The minimum direct gap and ionisation energy given here for 10 films that contain arsenic come from PBEsol+D3(BJ) calculations in GPAW. The structures used here are those relaxed with r2SCAN.

| crystal | crystal structure | film | minimum direct gap (eV) | ionisation energy (eV) |
|---|---|---|---|---|
| Ga2AsN(11-20) | P3m1 | 3.6 Å | 2.1 | 5.341 |
| Al3As2P(100) | I-4m2 | 10.0 Å | 1.1 | 5.311 |
| GaAs(110) | zinc blende | 12.1 Å | 1.1 | 4.874 |
| InAs(11-20) | wurtzite | 10.7 Å | 0.8 | 5.029 |
| Al3GaIn2As3P3(010) | Cm | 6.1 Å | 0.6 | 5.287 |
| Ga6As5P(010) | Cm | 6.0 Å | 0.7 | 5.152 |
| Al2GaAs2P(11-20) | P3m1 | 5.9 Å | 0.5 | 5.423 |
| Ga5As3P2(100) | Imm2 | 3.9 Å | 1.7 | 5.416 |
| CdGeAs2(110) | I-42d | 6.3 Å | 0.5 | 5.118 |
| Ga2AsP(11-20) | R3m | 5.9 Å | 0.5 | 5.220 |

The ionisation energy and the minimum direct gap show no clear relation in this table. Al2GaAs2P(11-20) and Ga5As3P2(100) have nearly the same ionisation energy (5.423 eV and 5.416 eV) but clearly different minimum direct gap (0.5 eV and 1.7 eV).